**Comparing crystals of four elements by bulk modulus, Debye temperature and shear modulus**

Each of the 16 crystals of four elements in this table comes with its bulk modulus, Debye temperature and shear modulus, as calculated with SevenNet-0 in SevenNet 0.13.0.

| crystal | bulk modulus (GPa) | elastic Debye temperature (K) | shear modulus (GPa) |
|---|---|---|---|
| Nb2VCN2 (P-3m1) | 301 | 496 | 76.21 |
| HfTaNbN3 (Amm2) | 292 | 501 | 138.15 |
| Hf2VCN2 (P-3m1) | 286 | 365 | 65.36 |
| Hf2Nb2CrN5 (R3m) | 249 | 331 | 47.89 |
| Co3Pd3Si2Ge (P-6) | 184 | 340 | 50.28 |
| Ca2MgSO6 (Fm-3m) | 160 | 682 | 74.40 |
| Ca2HfRuO6 (C2/m) | 159 | 461 | 62.34 |
| LaYSc2O6 (Pmn2_1) | 152 | 519 | 71.08 |
| Sr2TaFeO6 (P4/mmm) | 147 | 503 | 82.59 |
| Li2AlGaO4 (C2/m) | 126 | 659 | 69.73 |
| LaY2AlO6 (Cmc2_1) | 121 | 434 | 51.31 |
| MgBe8CdCu2 (P-4m2) | 120 | 469 | 41.89 |
| Ba2CoNiO5 (P4/mmm) | 101 | 342 | 37.80 |
| La2RuBiO6 (R3) | 89 | 217 | 19.00 |
| BaTiSO2 (Pm) | 64 | 314 | 27.85 |
| Ga5InSb3As3 (Cm) | 44 | 205 | 18.20 |

Nb2VCN2 has the highest bulk modulus in the table, at 301 GPa, and Ga5InSb3As3 the lowest, at 44 GPa. Look down the table and a trend appears: crystals whose bulk modulus is higher usually have a shear modulus that is higher. Not every crystal fits. Hf2VCN2 has a bulk modulus of 286 GPa and Sr2TaFeO6 one of 147 GPa, so the bulk modulus of Hf2VCN2 is higher. Yet the shear modulus of Hf2VCN2 is lower: 65.36 GPa against 82.59 GPa. Averaged over the 4 crystals that contain nitrogen, the bulk modulus is 282 GPa. Averaged over all the others, it is 122 GPa.